The maximum gap near the Fermi level, substitution energy and maximum atomic spin moment shown here for 8 titanium-doped crystals come from PBEsol calculations run in the unnamed plane-wave code.

| crystal | crystal structure | defect | max. gap near the Fermi level (eV) | substitution energy (eV) | max. spin moment of an atom (μB) |
|---|---|---|---|---|---|
| Sc2O3 | C2/m | Ti-doped, cell of 45 atoms | 3.1 | 2.11 | 0.541 |
| CaV2O6 | C2/m | Ti-doped, cell of 27 atoms | 2.6 | 0.82 | 0.380 |
| YCuO2 | R-3m | Ti-doped, cell of 28 atoms | 2.1 | 2.39 | 0.642 |
| MgTe | wurtzite | Ti-doped, cell of 48 atoms | 1.8 | 1.89 | 1.594 |
| SrBi2O6 | P-31m | Ti-doped, cell of 27 atoms | 1.3 | −4.62 | 0.143 |
| Mg2AlAgTe4 | I-42m | Ti-doped, cell of 40 atoms | 1.1 | 0.61 | 0.887 |
| KInTe2 | I4/mcm | Ti-doped, cell of 32 atoms | 0.9 | −0.02 | 0.694 |
| GaP | wurtzite | Ti-doped, cell of 36 atoms | 0.8 | 0.60 | 0.643 |

Among these, Ti-doped YCuO2 has the highest substitution energy (2.39 eV) and Ti-doped SrBi2O6 has the lowest substitution energy (−4.62 eV). On the whole, a higher substitution energy goes along with a larger maximum gap near the Fermi level in this table. Ti-doped GaP and Ti-doped SrBi2O6 go against the trend. With 0.60 eV against −4.62 eV, Ti-doped GaP has the higher substitution energy, yet its maximum gap near the Fermi level of 0.8 eV is smaller than the 1.3 eV of Ti-doped SrBi2O6.